# Computed density of states near the Fermi level and defect formation energy in point defects in crystals that contain silicon

Below are 6 point defects in crystals that contain silicon. Their density of states near the Fermi level and defect formation energy come from PBEsol calculations run in the unnamed plane-wave code.

```json
[
  {"crystal": "Ti3NbSi3Ge", "crystal structure": "Pm", "defect": "Si vacancy (site 2 of 3), cell of 31 atoms", "DOS within 0.4 eV of the Fermi level (states/eV per atom)": 0.7, "defect formation energy (eV)": 2.39},
  {"crystal": "ThOsSi3", "crystal structure": "I4mm", "defect": "Th-on-Os antisite, cell of 25 atoms", "DOS within 0.4 eV of the Fermi level (states/eV per atom)": 0.5, "defect formation energy (eV)": 5.41},
  {"crystal": "VSiC2", "crystal structure": "P3m1", "defect": "C vacancy (site 4 of 6), cell of 47 atoms", "DOS within 0.4 eV of the Fermi level (states/eV per atom)": 0.4, "defect formation energy (eV)": 2.10},
  {"crystal": "BaPtSi3", "crystal structure": "I4mm", "defect": "Pt vacancy, cell of 24 atoms", "DOS within 0.4 eV of the Fermi level (states/eV per atom)": 0.3, "defect formation energy (eV)": 3.46},
  {"crystal": "Si3Ge3SnC", "crystal structure": "Pmm2", "defect": "Ge vacancy (next to 2 Si and 2 Sn), cell of 31 atoms", "DOS within 0.4 eV of the Fermi level (states/eV per atom)": 0.2, "defect formation energy (eV)": 0.36},
  {"crystal": "WMoSi2Ge2", "crystal structure": "Amm2", "defect": "Ge-on-Si antisite (next to 3 Ge, 3 Mo, 2 Si and 2 W), cell of 36 atoms", "DOS within 0.4 eV of the Fermi level (states/eV per atom)": 0.2, "defect formation energy (eV)": 0.56}
]
```

On the whole, the defect formation energy rises with the density of states near the Fermi level: where the density of states near the Fermi level is higher, the defect formation energy tends to be higher too. One case against the tendency: the Si vacancy in Ti3NbSi3Ge has a density of states near the Fermi level of 0.7 states/eV per atom and the Th-on-Os antisite in ThOsSi3 one of 0.5 states/eV per atom, but the defect formation energy of the Si vacancy in Ti3NbSi3Ge (2.39 eV) is lower than that of the Th-on-Os antisite in ThOsSi3 (5.41 eV).

The energies listed are for neutral defects, where atoms are exchanged with the pure elements.